Calculated density of states near the Fermi level and surface energy for films with (010) faces

We calculated the density of states near the Fermi level and surface energy of 15 films with (010) faces. The method was PBEsol. The program was the unnamed code. The results are collected in the table below.

\begin{tabular}{lrrrr}
\hline
crystal & crystal structure & film & DOS within 0.2 eV of the Fermi level (states/eV per atom) & surface energy (J/m²) \\
\hline
VCoSi(010) & Pnma & 5.3 Å & 1.441 & 3.293 \\
Fe2Ni(010) & Immm & 6.8 Å & 1.049 & 2.719 \\
CoNiB(010) & Ima2 & 4.9 Å & 1.047 & 3.225 \\
VCo2WSi2(010) & Pmc2\_1 & 13.6 Å & 0.955 & 3.227 \\
TiNbB2(010) & Amm2 & 6.5 Å & 0.769 & 3.837 \\
TaW6(010) & Fmmm & 9.0 Å & 0.736 & 3.460 \\
NbSn2(010) & Fddd & 9.8 Å & 0.672 & 1.314 \\
HfTi2NbN4(010) & C2/m & 7.6 Å & 0.583 & 2.938 \\
NiPdSiGe(010) & Pmc2\_1 & 11.9 Å & 0.444 & 1.850 \\
ZrPtGe2(010) & Pmn2\_1 & 18.6 Å & 0.435 & 1.316 \\
Rh2SiGe(010) & Pmc2\_1 & 6.4 Å & 0.405 & 2.437 \\
Al3Cu(010) & C2/m & 5.6 Å & 0.400 & 1.159 \\
Al3Cu2(010) & C2/m & 17.5 Å & 0.341 & 1.253 \\
Cd2Ag3BiO6(010) & C2/m & 15.2 Å & 0.224 & 0.547 \\
Cu2GeS3(010) & Imm2 & 16.5 Å & 0.080 & 0.390 \\
\hline
\end{tabular}

The density of states near the Fermi level is highest for VCoSi(010). Its value is 1.441 states/eV per atom. The density of states near the Fermi level is lowest for Cu2GeS3(010). Its value is 0.080 states/eV per atom. There is a tendency in the table. Crystals with a higher surface energy generally show a higher density of states near the Fermi level. It holds for most crystals, but not necessarily for all.

Here is one exception. The surface energy of TaW6(010) is 3.460 J/m², and that of Fe2Ni(010) is 2.719 J/m². So TaW6(010) has the higher surface energy. But the density of states near the Fermi level of TaW6(010) is lower: 0.736 states/eV per atom, compared with 1.049 states/eV per atom for Fe2Ni(010). Likewise, Rh2SiGe(010) and NbSn2(010) do not fit the tendency. The surface energy of Rh2SiGe(010), 2.437 J/m², is higher than the 1.314 J/m² of NbSn2(010). Even so, Rh2SiGe(010) has the lower density of states near the Fermi level. Its value is 0.405 states/eV per atom, while NbSn2(010) has 0.672 states/eV per atom. Take the 3 crystals that contain cobalt. Their density of states near the Fermi level averages 1.148 states/eV per atom. The other crystals average 0.511 states/eV per atom.